Using PBEsol in Quantum ESPRESSO 7.5, we calculated the Debye temperature and band gap of 13 crystals that contain antimony, and the results are collected in the table below. The mean atomic mass is given by the formula of each crystal, not by the calculations.

```
crystal    structure  mean atomic mass (u)  elastic Debye temperature (K)  band gap (eV)
LiLaCdSb2       Pmmm                 100.4                         227.84            0.0
Ga3InSb4       P-4m2                 101.4                         229.28            0.0
La4BiSb3       Pm-3m                 141.2                         214.73            0.0
GaHgSbTe         R3m                 129.9                         183.86            0.0
AlIn2SbP2      I-4m2                  73.4                         278.58            0.4
KMnSb         P4/nmm                  71.9                         214.07            0.6
B4Sb3As        P-43m                  60.4                         507.06            0.7
B4SbP3         P-43m                  32.2                         789.86            0.8
K4CdSb2         R-3m                  73.2                         140.49            0.8
Al4Sb3As       I-42m                  68.5                         301.90            1.0
NaSbN2          R-3m                  43.2                         511.10            1.6
ScSbO4      I4_1/amd                  38.5                         399.04            2.1
B12SbP           R3m                  20.2                        1037.23            2.6
```

- Where the Debye temperature is higher, the mean atomic mass is usually lower.
- The trend is not without exceptions. The Debye temperature of Ga3InSb4 is higher than that of KMnSb, 229.28 K compared with 214.07 K, but the mean atomic mass of Ga3InSb4 is higher: 101.4 u against 71.9 u.
- La4BiSb3 (214.73 K) and KMnSb (214.07 K) are a near match in Debye temperature. In mean atomic mass, however, they stand well apart, at 141.2 u and 71.9 u.

Calculations of this kind cannot tell us whether all of these crystals can actually be made, and some of them exist only on paper.